For 8 crystals of space group Cmcm, the band gap and effective hole mass were computed with mBJ in VASP. The table shows them. The structures used here were relaxed beforehand with r2SCAN. Unlike the other columns, the mean atomic mass follows directly from the formula.

| crystal | mean atomic mass (u) | band gap (eV) | hole mass (mₑ) |
|---|---|---|---|
| SnS | 75.4 | 0.685 | 0.165 |
| Sn2Pb3O7 | 80.9 | 2.986 | 2.598 |
| CuAgSe | 83.5 | 0.340 | 0.481 |
| CaZrO3 | 35.9 | 4.641 | 1.039 |
| HfAl2O5 | 39.1 | 7.157 | 1.329 |
| Ca3Sn2O7 | 39.1 | 4.018 | 2.529 |
| ZrAl2O5 | 28.1 | 5.819 | 1.458 |
| MnSO4 | 25.2 | 4.031 | 1.721 |

On the whole, the mean atomic mass is lower where the band gap is larger. Not every pair follows the tendency. HfAl2O5 has a larger band gap than MnSO4 (7.157 eV against 4.031 eV), yet its mean atomic mass of 39.1 u is higher than the 25.2 u of MnSO4.